The following 11 crystals of space group P6_3/mmc were calculated with SevenNet-0, using SevenNet. For each crystal the table shows the Young's modulus, bulk modulus and maximum zone-centre phonon frequency without LO shift.

```
crystal    Young's modulus (GPa)  bulk modulus (GPa)  max. phonon at Γ, no LO shift (cm⁻¹)
Zr2GaC                    113.02               120.4                                   494
TiW3C2                     68.60               172.8                                   542
WMo2N3                    350.15               367.8                                   719
Hf2GaC                    133.16               123.1                                   523
LaCrO3                    117.36               135.4                                   653
TiNi2Sb                    48.47               144.3                                   188
NaAgSn                     43.27                51.0                                   218
GaInS3                     48.89                68.0                                   304
Zr2TeC                    168.88               125.4                                   371
CrMo2N                     78.81               269.4                                   398
ScZn4InO7                 119.88               138.1                                   640
```

The maximum zone-centre phonon frequency without LO shift and the Young's modulus tend to go together in this table: a higher maximum zone-centre phonon frequency without LO shift usually comes with a higher Young's modulus. TiW3C2 and Zr2TeC go against this trend. TiW3C2 has the higher maximum zone-centre phonon frequency without LO shift of the two (542 cm⁻¹ against 371 cm⁻¹), yet its Young's modulus (68.60 GPa) is lower than that of Zr2TeC (168.88 GPa). LaCrO3 and Hf2GaC do not follow the tendency either. Although the maximum zone-centre phonon frequency without LO shift of LaCrO3 is higher (653 cm⁻¹ versus 523 cm⁻¹), LaCrO3 has a Young's modulus that is lower than that of Hf2GaC, 117.36 GPa versus 133.16 GPa. The Young's modulus is highest for WMo2N3 (350.15 GPa) and lowest for NaAgSn (43.27 GPa).